Calculated change in volume per atom and distance to the site's neighbours for platinum-doped crystals that contain silicon

This record gives calculated change in volume per atom and distance to the site's neighbours for 17 platinum-doped crystals that contain silicon. The calculations were run in VASP with r2SCAN.

```
crystal     crystal structure                      defect  change in volume (%)  mean distance to neighbours (Å)
HfNi2Si2               I4/mmm  Pt-doped, cell of 25 atoms                   2.0                             2.36
LaIrSi3                  I4mm  Pt-doped, cell of 25 atoms                   0.2                             2.44
CoNiSi4                P4/mmm  Pt-doped, cell of 24 atoms                   2.9                             2.44
YRh2Si2                I4/mmm  Pt-doped, cell of 25 atoms                   0.2                             2.44
TiNiSi4                P4/mmm  Pt-doped, cell of 24 atoms                   2.4                             2.46
ZrIr2MoSi2             Pmn2_1  Pt-doped, cell of 24 atoms                   0.2                             2.47
CoNiPdSi6                P3m1  Pt-doped, cell of 36 atoms                   1.8                             2.47
ThPd2Si2               I4/mmm  Pt-doped, cell of 25 atoms                   0.0                             2.48
CoIrSi4                P4/mmm  Pt-doped, cell of 24 atoms                   0.5                             2.49
BaSi2                    Pnma  Pt-doped, cell of 24 atoms                  −0.9                             2.50
FeCo2Si               Heusler  Pt-doped, cell of 32 atoms                   2.3                             2.53
Ni3Si              Cu3Au type  Pt-doped, cell of 32 atoms                   1.9                             2.53
AlCo2Si2                P-3m1  Pt-doped, cell of 30 atoms                   2.3                             2.56
Li2MgSi                 P-43m  Pt-doped, cell of 32 atoms                  −1.6                             2.59
Co3IrSi4                   R3  Pt-doped, cell of 32 atoms                   0.3                             2.61
WSi2                   P6_222  Pt-doped, cell of 27 atoms                   1.8                             2.64
Ta2Si                  I4/mcm  Pt-doped, cell of 24 atoms                   1.4                             2.65
```

The data showed no consistent trend between the distance to the site's neighbours and the change in volume per atom. Pt-doped TiNiSi4 (2.46 Å) and Pt-doped ZrIr2MoSi2 (2.47 Å) were nearly equal in distance to the site's neighbours. The change in volume per atom, however, was 2.4 % for Pt-doped TiNiSi4 and 0.2 % for Pt-doped ZrIr2MoSi2.